For 11 films with (100) faces I calculated the mean nearest-neighbour distance and work function with PBE, using VASP, and collected the results in the table below.

| crystal | crystal structure | film | mean nearest-neighbour distance (Å) | work function (eV) |
|---|---|---|---|---|
| PdBi2(100) | I4/mmm | 5.0 Å | 2.89 | 3.974 |
| AgAu3Pt2(100) | – | 14 Å, Pt at the surface | 2.86 | 5.769 |
| MgW(100) | – | 12 Å, Mg at the surface | 2.70 | 3.613 |
| W2Mo(100) | Cmmm | 9.0 Å | 2.69 | 4.741 |
| PtIr(100) | C2/m | 4.5 Å | 2.68 | 5.507 |
| TaAl2Ni(100) | I-4m2 | 7.6 Å | 2.53 | 4.119 |
| TiNi(100) | Cmcm | 11.2 Å | 2.50 | 3.178 |
| Al2NiPt(100) | Pmn2_1 | 4.1 Å | 2.49 | 4.697 |
| CoB(100) | Pnma | 12.9 Å | 1.94 | 4.302 |
| TaCrO4(100) | Cmmm | 13.0 Å | 1.92 | 5.004 |
| TiWO4(100) | Cmmm | 6.7 Å | 1.89 | 4.637 |

Mean nearest-neighbour distance and work function don't seem to be connected in any obvious way here. If you sort by work function, AgAu3Pt2(100) comes out on top with 5.769 eV and TiNi(100) at the bottom with 3.178 eV.

With a mean nearest-neighbour distance of 2.70 Å for MgW(100) and 2.68 Å for PtIr(100), the two are close in that respect, yet the work function is quite different (3.613 eV versus 5.507 eV). If you take the 3 entries that contain platinum, their work function averages 5.324 eV. For the others the average is 4.196 eV.